### A table of ionisation energy, mean nearest-neighbour distance and band gap for films that contain sulfur

We calculated the ionisation energy, mean nearest-neighbour distance and band gap of 9 films that contain sulfur with LDA in CP2K and list the results below.

| crystal | crystal structure | film | ionisation energy (eV) | mean nearest-neighbour distance (Å) | band gap (eV) |
|---|---|---|---|---|---|
| HgSO4(100) | Pmn2_1 | 9.8 Å | 7.8 | 1.6105 | 1.319 |
| ZnCd4Se2S3(100) | Imm2 | 4.1 Å | 6.0 | 2.3879 | 2.147 |
| Zn7Al7As2P5S7(11-20) | – | 13 Å, As at the surface | 5.8 | 2.2990 | 1.707 |
| Cd2SeS(110) | P4/mmm | 5.5 Å | 5.4 | 2.6418 | 0.503 |
| Sn2SeS(100) | Pmn2_1 | 8.2 Å | 5.3 | 2.5921 | 0.852 |
| Ge2TeS(010) | Cm | 6.0 Å | 5.0 | 2.4663 | 0.651 |
| GeSnTeS(11-20) | R3m | 8.3 Å | 4.9 | 2.5560 | 0.674 |
| Sc2GeS4(100) | I-4m2 | 7.8 Å | 4.8 | 2.4365 | 0.477 |
| NaBiS2(11-20) | R-3m | 6.0 Å | 4.6 | 2.7413 | 0.324 |

- The ionisation energy ranges from 4.6 eV for NaBiS2(11-20) to 7.8 eV for HgSO4(100).
- Crystals with a larger band gap tend to have a higher ionisation energy as well.
- Compared with Cd2SeS(110), GeSnTeS(11-20) has a larger band gap (0.674 eV against 0.503 eV) but a lower ionisation energy (4.9 eV against 5.4 eV), contrary to the trend.
- Averaged over the 3 crystals that contain germanium, the ionisation energy is 4.9 eV, against 5.8 eV for the rest.